# Density of states near the Fermi level and density for crystals that contain carbon

The following density of states near the Fermi level and density of 12 crystals that contain carbon come from calculations I ran in the unnamed plane-wave code with HSE06. I did not calculate the mean atomic mass. It follows from the chemical formula.

```
crystal    structure  mean atomic mass (u)  DOS within 0.2 eV of the Fermi level (states/eV per atom)  density (g/cm³)
W2C            P-31m                   127                                                       0.44           17.042
ZrTa3C4         Cmmm                    85                                                       0.24           12.420
Mo2C           P-31m                    68                                                       0.49            9.262
TiTaAlC       P6_3mc                    67                                                       0.27            7.993
ZrTa2SiC4       P3m1                    66                                                       0.46            8.102
Ge5C            Imm2                    63                                                       0.02            5.561
Nb4VC2N3       P-6m2                    49                                                       0.36            7.747
Ti3WC4        I4/mmm                    47                                                       0.22            7.842
TiNb2CN2      I4/mmm                    46                                                       0.27            7.257
V4C3O           Cmmm                    32                                                       0.27            6.014
Ti4CN3        I4/mmm                    31                                                       0.23            5.377
Ti4C3O          Cmmm                    30                                                       0.23            5.128
```

Where the density is higher, the mean atomic mass tends to be higher too. Ti3WC4 and Ge5C go against this: Ti3WC4 has the higher density of the two (7.842 g/cm³ against 5.561 g/cm³), yet its mean atomic mass is lower (47 u against 63 u). I attribute the lower density of Ge5C to the room its atoms take up: the volume per atom is 18.67 Å³ for Ge5C and 9.94 Å³ for Ti3WC4. Density is the mean atomic mass over the volume per atom, so this difference outweighs the heavier atoms of Ge5C.

Whether all of these crystals can be made is not something these calculations show. Some of them exist only on paper.